The table lists the band gaps of 8 crystals with the zinc-blende structure, calculated with PBE in Elk 10.4.9. Structures used here come from an earlier relaxation with PBEsol. The column of mean atomic mass is derived from the formula alone and involves no calculation.

```json
[
  {"crystal": "HgO", "band gap (eV)": 0.000, "mean atomic mass (u)": 108},
  {"crystal": "GeSn", "band gap (eV)": 0.000, "mean atomic mass (u)": 96},
  {"crystal": "YO", "band gap (eV)": 0.000, "mean atomic mass (u)": 52},
  {"crystal": "TaAs", "band gap (eV)": 0.000, "mean atomic mass (u)": 128},
  {"crystal": "SiSn", "band gap (eV)": 0.536, "mean atomic mass (u)": 73},
  {"crystal": "BP", "band gap (eV)": 1.228, "mean atomic mass (u)": 21},
  {"crystal": "GaP", "band gap (eV)": 1.581, "mean atomic mass (u)": 50},
  {"crystal": "AlP", "band gap (eV)": 1.590, "mean atomic mass (u)": 29}
]
```

In BP 1.228 eV, AlP 1.590 eV, GaP 1.581 eV, only one element changes, down its group, and the band gap rises at some steps and falls at others. Where the mean atomic mass is higher, the band gap is mostly smaller.

SiSn departs from this pattern relative to YO. Its mean atomic mass is higher, 73 u against 52 u, while its band gap is larger, 0.536 eV against 0.000 eV. The mean band gap is 1.466 eV for the 3 crystals that contain phosphorus and 0.107 eV for the others.